Worked example: mean nearest-neighbour distance, effective hole mass and minimum direct gap of crystals of space group P-6m2 that contain oxygen

Using r2SCAN as implemented in VASP, the mean nearest-neighbour distance, effective hole mass and minimum direct gap were calculated for 11 crystals of space group P-6m2 that contain oxygen. The results are shown below. Keep in mind that the mean atomic mass needs no calculation of this kind, since the formula alone fixes it.

| crystal | mean nearest-neighbour distance (Å) | hole mass (mₑ) | minimum direct gap (eV) | mean atomic mass (u) |
|---|---|---|---|---|
| Y2Te2O | 2.7321 | 0.56 | 1.3 | 89.8 |
| HfAg2PbO4 | 2.1638 | 0.63 | 0.8 | 83.2 |
| CuAgBi2O4 | 2.0486 | 1.60 | 1.6 | 81.7 |
| Ag2SnPbO4 | 2.1695 | 0.73 | 0.7 | 75.7 |
| Ag2GePbO4 | 2.0797 | 1.18 | 1.4 | 69.9 |
| Ag2SiPbO4 | 2.0199 | 1.30 | 2.0 | 64.4 |
| SrCaPt2O6 | 2.1583 | 1.72 | 2.3 | 61.4 |
| La2AlBiO6 | 2.1458 | 1.06 | 3.1 | 61.0 |
| CsPbHCO3 | 1.8723 | 0.20 | 1.5 | 57.3 |
| La2ScAlO6 | 2.0497 | 2.28 | 3.8 | 44.6 |
| Ca3ZnO4 | 2.1992 | 1.99 | 2.8 | 31.2 |

Looking down the effective hole mass column, the largest value belongs to La2ScAlO6 (2.28 mₑ) and the smallest to CsPbHCO3 (0.20 mₑ). Crystals with a larger minimum direct gap mostly have a larger effective hole mass as well. Check La2AlBiO6 and CuAgBi2O4 for yourself. La2AlBiO6 has the larger minimum direct gap (3.1 eV, against 1.6 eV for CuAgBi2O4), yet its effective hole mass (1.06 mₑ) is smaller than that of CuAgBi2O4 (1.60 mₑ).